Crystals with the Heusler structure: calculated Fermi velocity, formation energy and mean nearest-neighbour distance

Listed below are the calculated Fermi velocity, formation energy and mean nearest-neighbour distance of 10 crystals with the Heusler structure. All values come from PBEsol calculations carried out in ABINIT 10.8.3.

| crystal | mean Fermi velocity (×10⁵ m/s) | formation energy (eV/atom) | mean nearest-neighbour distance (Å) |
|---|---|---|---|
| Al2CoCu | 5.61 | -0.3876 | 2.499 |
| AlCu2Ru | 3.79 | -0.0226 | 2.537 |
| Al2NiPt | 7.99 | -0.8303 | 2.572 |
| Al2CoAg | 5.37 | -0.2080 | 2.599 |
| Al2CoAu | 5.15 | -0.3539 | 2.601 |
| TiAlRu2 | 3.38 | -0.7423 | 2.610 |
| AlRuMo2 | 3.40 | 0.1735 | 2.672 |
| TaNb2W | 6.31 | -0.0218 | 2.804 |
| Ag2PdSn | 9.32 | -0.1042 | 2.825 |
| LuPd2Sn | 5.73 | -0.8926 | 2.866 |

In this set of crystals, the mean nearest-neighbour distance does not follow the Fermi velocity in any recognizable way. Averaged over the 3 crystals that contain ruthenium, the Fermi velocity is 3.52 ×10⁵ m/s. For the remaining crystals the mean is 6.50 ×10⁵ m/s.